## Table of maximum atomic spin moments for crystals that contain cobalt

For 16 crystals that contain cobalt, the maximum atomic spin moments were calculated with PBE in VASP and are given below. Mean atomic masses are taken from the chemical formula, not calculated.

| crystal | mean atomic mass (u) | max. spin moment of an atom (μB) |
|---|---|---|
| FeCoNi3Pt3 (P-4m2) | 109.51 | 3.03 |
| Ta11V2Fe6Co7 (R-3m) | 109.23 | 1.45 |
| CoRu4W2Mo8 (P4_2/mnm) | 106.57 | 0.00 |
| Zr9In14Fe6Co (Fm-3m) | 94.08 | 0.01 |
| Co3Ir (Cmc2_1) | 92.25 | 1.74 |
| FeCoPd4 (Pnma) | 90.08 | 3.11 |
| La4Co12Ge (Im-3m) | 78.56 | 1.22 |
| Co2Ru (antifluorite) | 72.98 | 0.94 |
| Co2Ru (CdI2 type) | 72.98 | 1.51 |
| Ga2FeCo3Mo2 (Pn-3m) | 70.50 | 1.37 |
| Sc2FeCoRh2 (C2/m) | 68.42 | 2.35 |
| Co3Sn2S2 (R-3m) | 68.33 | 0.35 |
| Al2CoNiRu2 (Cmmm) | 62.29 | 0.81 |
| Mn4Co4Si3Pb (Pm) | 62.24 | 3.10 |
| Co2NiRhP2 (P-62m) | 56.90 | 0.43 |
| Fe7Co (C2/m) | 56.23 | 2.45 |

Sorting by maximum atomic spin moment leaves the mean atomic mass without a recognizable pattern. FeCoPd4 and Mn4Co4Si3Pb have nearly the same maximum atomic spin moment (3.11 μB and 3.10 μB) but clearly different mean atomic masses (90.08 u and 62.24 u). Not all of these crystals are necessarily accessible in practice. Some have so far only been computed.